### Table of mean nearest-neighbour distances for crystals of space group P4/mmm

The following table gives mean nearest-neighbour distances for 14 crystals of space group P4/mmm. The values were obtained with PET-OMAD-S, as implemented in UPET. Only the chemical formula is needed for the mean atomic mass, so it is not a result of the calculations.

```
crystal,mean atomic mass (u),mean nearest-neighbour distance (Å)
CsCdBr2Cl,88.12,2.8971
MgTaN2,58.32,2.1303
Na2SnPbI6,113.33,3.3150
BaPbSe2,125.62,3.1676
LiGe2BiO6,45.72,2.0137
LaGa6Pd,82.96,2.6080
BaMg4Si3,39.85,2.7505
Sc3InN4,38.21,2.2176
Mg2AuRh,87.12,2.7351
Ta2Al5Pt,86.49,2.7129
RbAgBr2,88.29,3.1154
TiNbPb2O6,65.12,2.1299
Na2HgSI,81.11,2.8400
Ti2CdPb,103.84,2.9813
```

The largest mean nearest-neighbour distance belongs to Na2SnPbI6 (3.3150 Å). The smallest belongs to LiGe2BiO6 (2.0137 Å). As a tendency, the mean nearest-neighbour distance is larger for the crystals with a higher mean atomic mass. The tendency fails for LaGa6Pd and BaMg4Si3. Although LaGa6Pd has the higher mean atomic mass, 82.96 u against 39.85 u, its mean nearest-neighbour distance of 2.6080 Å is smaller than the 2.7505 Å of BaMg4Si3.